# The ionisation energy and minimum direct gap of films with (110) faces

The table below lists the ionisation energy and minimum direct gap of 11 films with (110) faces. I calculated all values with HSE06@PBE in GPAW 26.7.0. The crystal structures used here had already been relaxed with r2SCAN.

| crystal | crystal structure | film | ionisation energy (eV) | minimum direct gap (eV) |
|---|---|---|---|---|
| Li4HN(110) | I4_1/a | 3.4 Å | 3.61 | 2.28 |
| Si3Ge(110) | Cmcm | 19.0 Å, H-capped | 4.90 | 1.46 |
| PbSe(110) | rock salt | 8.6 Å | 5.06 | 1.74 |
| AlSb(110) | zinc blende | 11.0 Å | 5.16 | 1.81 |
| SiGe(110) | zinc blende | 4.0 Å, H-capped | 5.39 | 2.93 |
| NaLiSiH6(110) | F-43m | 5.0 Å | 5.64 | 3.35 |
| InAgS2(110) | I-42d | 6.3 Å | 6.65 | 2.56 |
| GaAgSe2(110) | I-42d | 4.2 Å | 6.71 | 3.47 |
| Cs2PtBr6(110) | Fm-3m | 3.8 Å | 7.07 | 2.97 |
| SnS2(110) | I-42d | 9.7 Å | 7.27 | 2.68 |
| BN(110) | zinc blende | 7.6 Å | 7.49 | 4.66 |

As a tendency, the minimum direct gap and the ionisation energy rise together in this table. Compare NaLiSiH6(110) with SnS2(110). Although NaLiSiH6(110) has the larger minimum direct gap, 3.35 eV against 2.68 eV, its ionisation energy of 5.64 eV is lower than that of SnS2(110), 7.27 eV. Comparing Li4HN(110) with PbSe(110) gives another exception. With 2.28 eV against 1.74 eV, the minimum direct gap of Li4HN(110) is larger, whereas its ionisation energy is lower: 3.61 eV against 5.06 eV. The ionisation energy ranges from 3.61 eV for Li4HN(110) to 7.49 eV for BN(110).